**Calculated density and volume per atom of crystals of space group Pmn2_1**

Using VASP with PBE, we calculated the density and volume per atom of 9 crystals of space group Pmn2_1. The results are tabulated here. No conclusion on whether these crystals can be made follows from the calculations, and some have never been made.

\begin{tabular}{lrr}
\hline
crystal & density (g/cm³) & volume per atom (Å³) \\
\hline
NbMoCN & 8.477 & 10.52 \\
TaNb2N3 & 10.345 & 10.94 \\
NiMoSi2 & 6.819 & 12.84 \\
CoIrSi2 & 9.747 & 13.09 \\
NiPtSiGe & 10.033 & 14.67 \\
ScTaRu2Si2 & 8.718 & 15.37 \\
HfIrSi2 & 11.514 & 15.39 \\
CoSbS & 6.848 & 17.20 \\
NbSbO4 & 3.972 & 19.42 \\
\hline
\end{tabular}

- We see no systematic dependence of volume per atom on density here.
- The density of a crystal is its mean atomic mass over its volume per atom. For mass in u and volume in Å³, a factor of 1.6605 converts the result to g/cm³.
- Despite similar densities, 6.819 g/cm³ for NiMoSi2 and 6.848 g/cm³ for CoSbS, their volumes per atom differ clearly: 12.84 Å³ against 17.20 Å³.